We calculated the Young's modulus, Debye temperature and density of 16 crystals that contain mercury with PET-MAD-S 1.6, using UPET, and collected the results in the table below.

```
crystal	structure	Young's modulus (GPa)	elastic Debye temperature (K)	density (g/cm³)
Cu2HgSiSe4	I-42m	66.7	238.3	6.178
CdHg3Te3S	Pmm2	34.6	139.8	7.130
Hg5SeS4	I-4m2	34.4	144.4	7.487
Hg3SeS2	I-4m2	34.6	143.7	7.543
MgIn4HgS8	F-43m	66.5	265.3	4.872
Cd6Hg2Te6SeS	R3m	35.7	153.1	6.106
BeHgSn2As4	I-4	80.5	256.1	6.150
Hg6TeSe3S2	Pm	34.5	139.0	7.679
CaHgBi	half-Heusler	7.6	61.1	8.108
CsHgF3	cubic perovskite	48.4	203.3	6.722
Sr3CaHg2Sn2	P-4m2	73.6	231.5	6.312
Cd2HgSeS2	Cm	38.9	173.9	5.881
MgHgTeSe	P3m1	31.8	152.0	5.681
Cd3Hg3Te4Se2	P3m1	35.4	145.0	6.684
Cd4HgTe4Se	P1	34.8	150.7	6.060
HgSnN2	R3m	83.4	245.9	8.825
```

On the whole, the Young's modulus goes up with the Debye temperature: where the Debye temperature is higher, the Young's modulus is mostly higher too. One exception is MgHgTeSe compared with CdHg3Te3S: MgHgTeSe has the higher Debye temperature of the two (152.0 K against 139.8 K), yet its Young's modulus is lower (31.8 GPa against 34.6 GPa). If we take only the 3 crystals that contain tin, the mean Debye temperature is 244.5 K. For the rest it is 162.3 K. For the Debye temperature, the range runs from 61.1 K for CaHgBi up to 265.3 K for MgIn4HgS8. One limit to keep in mind: calculations of this kind do not show whether a crystal can be made, and some of these exist only on paper.